Survey of maximum atomic spin moment and density of states near the Fermi level in films with (010) faces

The table lists the maximum atomic spin moment and density of states near the Fermi level of 9 films with (010) faces, calculated with PBE in SIESTA 5.4.2.

```
crystal       crystal structure    film  max. spin moment of an atom (μB)  DOS within 0.2 eV of the Fermi level (states/eV per atom)
Co3NiCu(010)               Imm2   5.3 Å                             1.877                                                        1.3
Fe5Ni(010)                 Cmmm   6.0 Å                             2.853                                                        1.1
Fe3Co(010)                 Cmmm   6.0 Å                             2.813                                                        0.9
FeCoB2(010)                Amm2   4.3 Å                             2.261                                                        0.9
FeCo(010)                  Amm2   8.0 Å                             2.854                                                        0.9
FeCoB(010)                 Ima2   5.0 Å                             2.803                                                        0.8
FeNi(010)                  Cmmm  21.5 Å                             3.049                                                        0.8
FeNiB2(010)                Amm2   7.3 Å                             2.242                                                        0.5
TiTaO4(010)                Cmmm  13.6 Å                             0.579                                                        0.4
```

Of all entries, Co3NiCu(010) has the highest density of states near the Fermi level, at 1.3 states/eV per atom. TiTaO4(010) has the lowest, at 0.4 states/eV per atom. Within this set, the density of states near the Fermi level does not follow the maximum atomic spin moment in any recognizable way. Crystals that contain cobalt, 5 in number, show a mean density of states near the Fermi level of 1.0 states/eV per atom, while the others show 0.7 states/eV per atom. The maximum atomic spin moment hardly separates FeCoB2(010) (2.261 μB) from FeNiB2(010) (2.242 μB). Their densities of states near the Fermi level, 0.9 states/eV per atom and 0.5 states/eV per atom, differ distinctly.